**Crystals of space group I4mm that contain oxygen: density, volume per atom and band gap**

For 13 crystals of space group I4mm that contain oxygen, the density, volume per atom and band gap were calculated with r2SCAN+rVV10 in the unnamed code. The values are given below.

```
crystal         density (g/cm³)  volume per atom (Å³)  band gap (eV)
BaAl2Pb3Bi2O12              9.0                  13.1          0.000
SrPb3O4                     8.4                  19.2          2.229
CdCuPb2O4                   8.2                  16.6          0.000
ZrTiPb2O6                   8.1                  13.4          2.591
BaNb2Al2Pb3O12              8.0                  12.3          1.372
ZnCdPb2O4                   7.9                  17.2          0.521
CdGePb2O4                   7.9                  17.4          0.724
TiPbTeO2                    7.9                  17.5          0.000
Sn3PbO4                     7.3                  17.9          0.341
MgCdPb2O4                   7.3                  17.5          0.635
BaTi2PbO6                   7.0                  12.7          2.297
GeSn3O4                     6.3                  16.3          0.316
Ge3SnO4                     5.7                  14.6          0.806
```

In this set, the band gap and the density appear unrelated. Averaged over the 3 crystals that contain tin, the density is 6.4 g/cm³. Over the remaining crystals it is 8.0 g/cm³. Of all entries, the density is highest for BaAl2Pb3Bi2O12, at 9.0 g/cm³, and lowest for Ge3SnO4, at 5.7 g/cm³.